Single layers: net spin moment per atom and ionisation energy

Calculated values (r2SCAN, VASP) of the net spin moment per atom and ionisation energy are listed for 9 single layers. Structures: relaxed with PBEsol before these calculations.

| crystal | net moment per atom (μB) | ionisation energy (eV) |
|---|---|---|
| MnPS3 | 1.000 | 5.364 |
| MnCdCl4 | 0.833 | 6.906 |
| Na2ReI6 | 0.333 | 6.536 |
| CuF2 | 0.333 | 8.068 |
| CrAgP2Se6 | 0.300 | 5.607 |
| CrCoS2Br2 | 0.500 | 6.223 |
| TiCrCl6 | 0.500 | 5.589 |
| VClO | 0.667 | 5.650 |
| FeClO | 1.667 | 6.854 |

No clear link between net spin moment per atom and ionisation energy is visible here. The 4 crystals that contain chlorine have a mean net spin moment per atom of 0.917 μB, the others one of 0.493 μB. Of all entries, FeClO has the largest net spin moment per atom and CrAgP2Se6 the smallest: 1.667 μB and 0.300 μB.